Minimum optical phonon frequency, density, mean nearest-neighbour distance and elastic constant C33 of crystals that contain gallium

Let's look at 13 crystals that contain gallium. We use MACE with MACE-MPA-0 to calculate their minimum optical phonon frequency, density, mean nearest-neighbour distance and elastic constant C33, and the table sums them up.

| crystal | structure | min. optical phonon at Γ (cm⁻¹) | density (g/cm³) | mean nearest-neighbour distance (Å) | C33 (GPa) |
|---|---|---|---|---|---|
| Na2GaInS4 | I-4 | 87.6 | 2.9 | 2.45 | 30 |
| LiGaS2 | I-42d | 115.0 | 2.8 | 2.35 | 63 |
| AlGaAg2S4 | I-42m | 46.1 | 4.2 | 2.37 | 95 |
| GaAuS2 | P3m1 | 24.3 | 6.1 | 2.34 | 104 |
| Ca3GaN3 | P4/mmm | 89.8 | 3.3 | 2.11 | 115 |
| YSc3Ga3In2P9 | P31m | 61.4 | 4.5 | 2.61 | 144 |
| Al2Ga4As5P | P3m1 | 38.5 | 4.4 | 2.46 | 158 |
| GaFe2Si | P-6m2 | 81.7 | 6.2 | 2.42 | 235 |
| Zn2GaIn3O8 | R-3m | 75.8 | 6.3 | 2.07 | 240 |
| GaBO3 | R-3c | 199.2 | 4.8 | 1.51 | 273 |
| GaInN2 | R-3m | 101.4 | 7.8 | 2.21 | 369 |
| AlGaB2N4 | P-42m | 245.9 | 4.3 | 1.71 | 385 |
| GaRu3 | P6_3/mmc | 52.2 | 11.0 | 2.66 | 421 |

Elastic constant C33 and density tend to move together here: a higher elastic constant C33 usually comes with a higher density. AlGaB2N4 breaks this: its elastic constant C33 is 385 GPa against 104 GPa for GaAuS2, so it has the higher elastic constant C33, yet its density of 4.3 g/cm³ is lower than the 6.1 g/cm³ of GaAuS2. Now look at GaBO3 and GaFe2Si, which give another exception. The elastic constant C33 of GaBO3 is higher (273 GPa versus 235 GPa), but its density comes out lower than that of GaFe2Si (4.8 g/cm³ versus 6.2 g/cm³). If we scan the elastic constant C33 column, GaRu3 comes out on top and Na2GaInS4 ends up at the bottom. The 4 crystals that contain sulfur have a mean elastic constant C33 of 73 GPa, and the others have one of 260 GPa.